The table lists the volume per atom and band gap of 18 crystals of space group I-4m2, calculated with vdW-DF-cx in SIESTA.

```
crystal    volume per atom (Å³)  band gap (eV)
Ge2Pb3C                  28.027          0.000
Ga3In2Sb5                31.950          0.000
Ge2Sn                    27.640          0.000
In3SbP2                  29.114          0.000
La2H2C                   25.293          0.000
Cu4SiGeO8                10.511          0.000
GeBiSbS4                 24.031          0.000
GeBiSbSe4                27.238          0.000
GeBiSbTe4                32.653          0.000
Mg2Cd3O5                 14.610          0.475
AlIn2N3                  13.945          0.532
Lu2H2C                   19.416          0.533
SiGe2                    22.574          0.553
In2H2C                   18.806          0.679
Sc2AlN3                  13.063          2.066
ZrTiO4                   12.879          2.183
HfTiO4                   12.700          2.196
ZrHfO4                   14.201          3.946
```

As the band gap increases, the volume per atom mostly decreases. SiGe2 and Cu4SiGeO8 run against this tendency: SiGe2 has the larger band gap (0.553 eV against 0.000 eV), yet its volume per atom is larger, 22.574 Å³ against 10.511 Å³. Replacing one element by the next heavier one in its group raises the volume per atom each time: GeBiSbS4 24.031 Å³, GeBiSbSe4 27.238 Å³, GeBiSbTe4 32.653 Å³.